# Crystals of four elements: elastic constant C33 and Young's modulus

For each of 9 crystals of four elements the table gives elastic constant C33 and Young's modulus from PET-OMAD-S calculations run in UPET 0.3.1.

| crystal | C33 (GPa) | Young's modulus (GPa) |
|---|---|---|
| Ti2VCN2 (I4/mmm) | 500.25 | 437.21 |
| ZrNbWC3 (P3m1) | 438.99 | 396.37 |
| Zr3Hf2TiN6 (P3m1) | 372.98 | 356.44 |
| Al2Ga3InN6 (P-4m2) | 241.60 | 227.14 |
| CdPtTeSe (P4/mmm) | 191.48 | 76.93 |
| In3AsPN (P3m1) | 139.69 | 73.34 |
| Al2Ga3Sb3P2 (R3m) | 116.92 | 77.17 |
| Na2LiInP2 (P-4m2) | 75.79 | 60.92 |
| Ge2SnPb2C (I-4m2) | 71.12 | 55.44 |

No crystal in the table exceeds Ti2VCN2 in elastic constant C33 (500.25 GPa), and none falls below Ge2SnPb2C (71.12 GPa). On the whole, the Young's modulus is higher for crystals whose elastic constant C33 is higher.

An exception: CdPtTeSe has a higher elastic constant C33 than Al2Ga3Sb3P2 (191.48 GPa against 116.92 GPa), yet its Young's modulus is lower (76.93 GPa against 77.17 GPa). Mean elastic constant C33: 110.80 GPa for the 3 crystals that contain phosphorus, 302.74 GPa for the remaining ones.